Given below are density and volume per atom of 16 crystals of space group I4_1/amd, as calculated with PBEsol using VASP.

```
crystal  density (g/cm³)  volume per atom (Å³)
Rb                  1.58                 89.64
Te                  6.90                 30.71
KLaSe2              4.59                 30.35
SnSe2               5.46                 28.05
In                  7.17                 26.61
Mg                  1.61                 25.11
PtSe2               8.04                 24.29
Sc                  3.17                 23.53
Se                  6.08                 21.55
LaSi2               5.14                 20.99
PbH2                6.49                 17.84
Pt                 19.69                 16.45
PbO2                8.20                 16.15
Os                 20.26                 15.59
Rh                 11.41                 14.97
Cr                  7.28                 11.86
```

A tendency is seen: as the volume per atom rises, the density mostly falls. The trend is not followed by Te and Sc. The volume per atom of Te is larger (30.71 Å³, against 23.53 Å³ for Sc), while the density of Te, at 6.90 g/cm³, is higher than the 3.17 g/cm³ of Sc. Although more volume per atom is taken up in Te than in Sc, Te is the denser. The reason is the mean atomic mass: 127.60 u against 44.96 u. Density being mass over volume per atom, the heavier atoms outweigh the extra volume. The volume per atom of Pt (16.45 Å³) is close to that of PbO2 (16.15 Å³). Their density, however, is 19.69 g/cm³ and 8.20 g/cm³ respectively. Of all entries, Os has the highest density (20.26 g/cm³) and Rb the lowest (1.58 g/cm³).